**Crystals with the rock-salt structure: density of states near the Fermi level, formation energy and volume per atom**

The table covers 9 crystals with the rock-salt structure. For each one it lists the density of states near the Fermi level, formation energy and volume per atom, as calculated in VASP 6.6.1 with revTPSS.

```
crystal  DOS within 0.2 eV of the Fermi level (states/eV per atom)  formation energy (eV/atom)  volume per atom (Å³)
ZrN                                                           0.33                      -1.870                12.029
HfN                                                           0.30                      -1.864                11.473
TiN                                                           0.41                      -1.828                 9.524
PaN                                                           0.59                      -1.728                14.957
ZrTe                                                          0.96                      -0.576                24.684
SnSb                                                          0.44                      -0.055                28.287
CuSe                                                          0.50                      -0.032                16.255
InP                                                           0.52                      -0.013                20.577
SiC                                                           0.12                       0.261                 8.183
```

In most cases, going to a crystal with a larger volume per atom also brings a higher density of states near the Fermi level. SnSb and PaN run against this: SnSb has the larger volume per atom (28.287 Å³ against 14.957 Å³), yet its density of states near the Fermi level is lower (0.44 states/eV per atom against 0.59 states/eV per atom). It helps to group the crystals. Those that contain nitrogen, 4 in all, have a mean volume per atom of 11.996 Å³, while the others come to 19.597 Å³. The volume per atom runs from 8.183 Å³ for SiC up to 28.287 Å³ for SnSb.